Table of lattice parameter a, Young's modulus and density for crystals of space group P3m1

For 16 crystals of space group P3m1, the lattice parameter a, Young's modulus and density given here were calculated with vdW-DF-cx, using SIESTA.

| crystal | a (Å) | Young's modulus (GPa) | density (g/cm³) |
|---|---|---|---|
| CdHgSeS | 4.2512 | 35 | 6.588 |
| Cd2HgSeS2 | 4.2358 | 36 | 5.839 |
| Ga3InTe2Se2 | 4.0150 | 37 | 5.295 |
| ZnCdTe2 | 4.4739 | 41 | 5.611 |
| MgZnSe2 | 4.1437 | 46 | 4.080 |
| ZnCdSe2 | 4.1739 | 48 | 5.356 |
| Zn2IN | 3.6287 | 53 | 5.706 |
| SnSeS | 3.7992 | 54 | 5.123 |
| CdZnS2 | 3.9740 | 59 | 4.462 |
| SrCdSnH2 | 4.7859 | 70 | 5.725 |
| CdSn2Se2S | 4.1475 | 70 | 6.014 |
| Sn2PbSe2S | 4.2514 | 79 | 6.476 |
| Al3SbAs2 | 4.1637 | 88 | 3.816 |
| PtSeS | 3.6770 | 89 | 8.811 |
| BaAlSiH | 4.3317 | 97 | 3.871 |
| GaAlN2 | 3.1631 | 277 | 4.651 |

At 277 GPa, the Young's modulus of GaAlN2 is the highest listed here. The lowest value, 35 GPa, is that of CdHgSeS. For the crystals listed, the Young's modulus and the density appear to be unrelated in any clear way. For the 3 crystals in the table that contain aluminium, the mean Young's modulus comes to 154 GPa. The remaining crystals have a mean of 55 GPa. Al3SbAs2 and PtSeS have nearly the same Young's modulus, 88 GPa and 89 GPa, but clearly different densities, 3.816 g/cm³ and 8.811 g/cm³. Some of the crystals here exist only on paper, and calculations of this kind cannot show whether all of them can be made.